Computed maximum zone-centre phonon frequency without LO shift, volume per atom, minimum optical phonon frequency and minimum direct gap for crystals that contain antimony

For 9 crystals that contain antimony, we calculated the maximum zone-centre phonon frequency without LO shift, volume per atom, minimum optical phonon frequency and minimum direct gap with PBE+D4, using CP2K, and the results are collected in the table below.

| crystal | structure | max. phonon at Γ, no LO shift (cm⁻¹) | volume per atom (Å³) | min. optical phonon at Γ (cm⁻¹) | minimum direct gap (eV) |
|---|---|---|---|---|---|
| B2SbAs | P-4m2 | 676 | 15.7 | 157 | 0.941 |
| AlBSbAs | P3m1 | 588 | 20.6 | 69 | 1.012 |
| Al2SbP | P3m1 | 421 | 24.4 | 65 | 0.262 |
| Al2SbAs | P-4m2 | 364 | 25.9 | 75 | 0.833 |
| AlGaSbAs | R3m | 363 | 26.1 | 58 | 0.404 |
| AlGa2SbAs2 | I-4m2 | 362 | 24.8 | -143 | 0.317 |
| Ca4Sb2O | I4/mmm | 338 | 25.5 | 80 | 1.182 |
| InSbSe3 | R3m | 207 | 25.9 | 50 | 0.518 |
| K3Sb | Fm-3m | 114 | 38.4 | 61 | 0.742 |

The values of the volume per atom span from 15.7 Å³, found for B2SbAs, to 38.4 Å³, found for K3Sb. There is a broad tendency for the volume per atom to be smaller in crystals whose maximum zone-centre phonon frequency without LO shift is higher. An exception is Al2SbAs: its maximum zone-centre phonon frequency without LO shift is higher than that of AlGa2SbAs2 (364 cm⁻¹ against 362 cm⁻¹), yet its volume per atom is larger (25.9 Å³ against 24.8 Å³). For the 5 crystals that contain arsenic, the mean volume per atom comes to 22.6 Å³, against 28.5 Å³ for all others.

Imaginary phonon frequencies appear in the table as negative values. Where they occur, the structure cannot be regarded as stable in this form. The calculations do not establish that every crystal listed here can be made, and a few of them exist only on paper.